The table below lists the minimum direct gap and lattice parameter a of 9 crystals with the zinc-blende structure, which I calculated with RPBE in GPAW. The mean atomic mass in the table is not a result of the calculations but follows directly from the chemical formula.

```json
[
  {"crystal": "InP", "mean atomic mass (u)": 72.90, "minimum direct gap (eV)": 0.44, "a (Å)": 6.0069},
  {"crystal": "SnC", "mean atomic mass (u)": 65.36, "minimum direct gap (eV)": 0.53, "a (Å)": 5.1147},
  {"crystal": "ZnTe", "mean atomic mass (u)": 96.49, "minimum direct gap (eV)": 1.06, "a (Å)": 6.2530},
  {"crystal": "BeTe", "mean atomic mass (u)": 68.31, "minimum direct gap (eV)": 3.60, "a (Å)": 5.7185},
  {"crystal": "AlN", "mean atomic mass (u)": 20.49, "minimum direct gap (eV)": 3.80, "a (Å)": 4.4382},
  {"crystal": "BeSe", "mean atomic mass (u)": 43.99, "minimum direct gap (eV)": 4.14, "a (Å)": 5.2326},
  {"crystal": "RbF", "mean atomic mass (u)": 52.23, "minimum direct gap (eV)": 4.82, "a (Å)": 6.4170},
  {"crystal": "BeS", "mean atomic mass (u)": 20.54, "minimum direct gap (eV)": 5.62, "a (Å)": 4.9277},
  {"crystal": "BeO", "mean atomic mass (u)": 12.51, "minimum direct gap (eV)": 7.06, "a (Å)": 3.8774}
]
```

In general, the mean atomic mass is lower where the minimum direct gap is larger, though not in every case. For RbF and AlN, the trend is reversed: RbF has the larger minimum direct gap of the two (4.82 eV and 3.80 eV), but the mean atomic mass of RbF (52.23 u) is higher than that of AlN (20.49 u).

The smallest minimum direct gap in this set is that of InP (0.44 eV), and the largest is that of BeO (7.06 eV). The 4 crystals that contain beryllium have a mean minimum direct gap of 5.10 eV, compared with 2.13 eV for the others. For the series BeO 7.06 eV, BeS 5.62 eV, BeSe 4.14 eV, BeTe 3.60 eV, in which a single element moves down its group, I find a minimum direct gap that decreases at each step.